This table covers 14 crystals that contain carbon. Their densities of states near the Fermi level were calculated with RPBE using GPAW. The crystal structures had been relaxed with r2SCAN before these calculations. The mean atomic mass is not a calculated result. It follows from the chemical formula.

```
crystal	structure	mean atomic mass (u)	DOS within 0.2 eV of the Fermi level (states/eV per atom)
Hf6CN3	Pm	112	0.459
Ta3VC2	P3m1	103	0.326
TaWC2	P3m1	97	0.612
HfTa3C4	C2/m	96	0.288
Ta2WMoC4	Amm2	86	0.627
Nb2W3C2N3	P-6m2	80	0.266
WGeC2	P3m1	70	0.230
TiTa2NbC4	P2/m	69	0.344
VWC2	P-6m2	65	0.509
WSiC2	P3m1	59	0.263
Si2Ge2SnC	Cm	55	0.141
Li2PtC2	P-3m1	47	0.017
TiC	P6_3mc	30	0.117
Li6SeC	P-6m2	17	0.099
```

The density of states near the Fermi level ranges from 0.017 states/eV per atom for Li2PtC2 to 0.627 states/eV per atom for Ta2WMoC4. The density of states near the Fermi level and the mean atomic mass mostly rise together in this table.

Against the trend, VWC2 combines a higher density of states near the Fermi level than HfTa3C4 (0.509 states/eV per atom versus 0.288 states/eV per atom) with a lower mean atomic mass (65 u versus 96 u). A further exception is Ta2WMoC4: its density of states near the Fermi level of 0.627 states/eV per atom is higher than the 0.459 states/eV per atom of Hf6CN3, yet its mean atomic mass of 86 u is lower than that of Hf6CN3 (112 u).